We ran TASK calculations in GPAW 26.7.0 on 10 crystals of four elements, and the table shows the resulting minimum direct gaps. Before these calculations, all structures were relaxed with PBEsol. Note on the columns: the mean atomic mass follows from the formula alone and does not depend on the calculations.

| crystal | structure | mean atomic mass (u) | minimum direct gap (eV) |
|---|---|---|---|
| NaCNO | R3m | 16.3 | 7.52 |
| ZnHg2Te2S | Imm2 | 125.6 | 0.50 |
| Sr2ZrHfO6 | P4/mmm | 54.1 | 5.02 |
| SiGeSnN4 | I2_12_12_1 | 39.4 | 2.84 |
| MgZn2CdSe4 | P3m1 | 72.9 | 2.58 |
| Cd6Te2SeS3 | P3m1 | 92.1 | 1.27 |
| K2TaNbO6 | P4/mmm | 44.8 | 2.85 |
| ZrZn2SiO6 | R3 | 34.6 | 5.29 |
| HfSi2SnO8 | I-4m2 | 40.1 | 4.60 |
| ZrHf2TiO8 | I-42m | 52.0 | 4.45 |

NaCNO shows the largest minimum direct gap in this set, 7.52 eV, and ZnHg2Te2S the smallest, 0.50 eV. On the whole, the mean atomic mass runs against the minimum direct gap: where the minimum direct gap is larger, the mean atomic mass tends to be lower. Sr2ZrHfO6 and SiGeSnN4 break the pattern: Sr2ZrHfO6 has the larger minimum direct gap of the two (5.02 eV versus 2.84 eV), and still its mean atomic mass (54.1 u) is higher than that of SiGeSnN4 (39.4 u). Averaged over the 6 crystals that contain oxygen, the minimum direct gap is 4.96 eV, compared with 1.80 eV for the rest.